Table of maximum atomic spin moment and maximum gap near the Fermi level for point defects in crystals that contain aluminium

Unnamed-code calculations at the r2SCAN+D3(BJ)-ATM level gave the maximum atomic spin moment and maximum gap near the Fermi level of the 9 point defects in crystals that contain aluminium listed here. Structure relaxation was done separately, with PBE.

| crystal | crystal structure | defect | max. spin moment of an atom (μB) | max. gap near the Fermi level (eV) |
|---|---|---|---|---|
| TaNbAl2N4O2 | P1 | Al vacancy (site 1 of 2), cell of 29 atoms | 0.646 | 2.174 |
| Al3GaO6 | Cm | Al vacancy (site 1 of 3), cell of 29 atoms | 0.592 | 4.032 |
| Al2Ga3In3N8 | Cm | Ga vacancy (site 2 of 3), cell of 31 atoms | 0.564 | 0.389 |
| Zn2Al3InO8 | Cm | Au-doped, cell of 28 atoms | 0.270 | 1.440 |
| Y2Al2GaInN6 | P1 | 16.7% Ti | 0.413 | 2.665 |
| Al5GaN6 | Cm | C-doped, cell of 36 atoms | 0.360 | 2.984 |
| Al2O3 | C2/m | F interstitial, cell of 31 atoms | 0.267 | 5.132 |
| Be2Al3GaO8 | Pm | Cd-doped, cell of 42 atoms | 0.567 | 3.530 |
| AlGaCu2O4 | P-3m1 | Cu vacancy, cell of 31 atoms | 0.165 | 1.601 |

Maximum atomic spin moment and maximum gap near the Fermi level show no clear relation in this table.